Calculated elastic constant C44, longitudinal speed of sound, minimum direct gap and formation energy for crystals that contain cadmium

The elastic constant C44, longitudinal speed of sound, minimum direct gap and formation energy shown for these 10 crystals that contain cadmium come from PBEsol calculations run in the unnamed plane-wave code.

| crystal | structure | C44 (GPa) | longitudinal speed of sound (km/s) | minimum direct gap (eV) | formation energy (eV/atom) |
|---|---|---|---|---|---|
| BeCd5Te4Se2 | P3m1 | 13 | 3.42 | 0.3 | −0.3878 |
| Ga2CdSe4 | I-4 | 30 | 3.46 | 1.4 | −0.5917 |
| BeCdHgSe3 | P3m1 | 16 | 3.53 | 0.2 | −0.4172 |
| AlGaCdSe4 | I-4 | 30 | 3.60 | 1.8 | −0.6832 |
| Zn3CdTe3Se | P3m1 | 17 | 3.65 | 0.2 | −0.4109 |
| BeCd4Se5 | I-4 | 28 | 3.85 | 0.9 | −0.6000 |
| Cd5HgSeS5 | P31m | 14 | 3.86 | 0.7 | −0.5580 |
| Cd5S4O | I-4m2 | 23 | 4.16 | 0.6 | −0.6902 |
| Ga2CdS4 | I-4 | 34 | 4.18 | 2.2 | −0.7141 |
| Zn2Cd2SeS3 | R3m | 19 | 4.43 | 1.1 | −0.6761 |

Of the crystals listed, Ga2CdS4 has the highest elastic constant C44, at 34 GPa, and BeCd5Te4Se2 the lowest, at 13 GPa. A higher elastic constant C44 mostly goes with a larger minimum direct gap. Zn3CdTe3Se runs against this: its elastic constant C44 is higher than that of Cd5HgSeS5 (17 GPa against 14 GPa), yet its minimum direct gap is smaller (0.2 eV against 0.7 eV). A mean elastic constant C44 of 31 GPa holds for the 3 crystals that contain gallium, and one of 19 GPa for the others.